# Computed values of mean nearest-neighbour distance, band gap and formation energy across crystals that contain selenium

This section reports calculated mean nearest-neighbour distance, band gap and formation energy for 15 crystals that contain selenium. All values were obtained with PBE as implemented in VASP 6.6.1.

```
crystal              mean nearest-neighbour distance (Å)  band gap (eV)  formation energy (eV/atom)
TlFe3Se3 (P6_3/m)                                 2.5680          0.000                     −0.2877
Mg2SeS (F-43m)                                    2.5051          2.700                     −1.3265
CsYCdTe2Se (Cmcm)                                 2.9872          1.547                     −1.1920
TiSnSe4 (Imma)                                    2.6148          0.000                     −0.6745
Cd5PbTe5Se (P3m1)                                 2.8464          0.495                     −0.4263
Zn8Se3S5 (P3m1)                                   2.3841          1.338                     −0.7554
Zn3Sn5SeS7 (P3m1)                                 2.5279          0.185                     −0.4446
Sn2Se6C (C222)                                    2.2698          0.000                      0.2409
Cd6TeSe2S3 (P3m1)                                 2.6221          0.000                     −0.5761
TiZnSeC (R3m)                                     2.0783          0.386                     −0.0174
MgZn4Cd3Se8 (P3m1)                                2.5300          0.881                     −0.7190
RbK3Se2Br12 (P-4m2)                               2.8641          1.687                     −0.9955
Sc4SeS2O3 (C2)                                    2.2602          1.083                     −2.4422
ZnHg3Se2S2 (I4/mmm)                               2.6708          0.000                     −0.0938
GeSnTeSe (R3m)                                    2.8709          0.423                     −0.2521
```

The formation energy ranges from −2.4422 eV/atom for Sc4SeS2O3 to 0.2409 eV/atom for Sn2Se6C. A larger band gap mostly goes together with a lower formation energy in this table. The tendency does not hold for GeSnTeSe and TiSnSe4: with 0.423 eV the band gap of GeSnTeSe is larger than the 0.000 eV of TiSnSe4, while the formation energy of GeSnTeSe, −0.2521 eV/atom, is higher than that of TiSnSe4, −0.6745 eV/atom. The calculations give no indication of whether each of these crystals can be produced. Some of them have so far been described only in theory.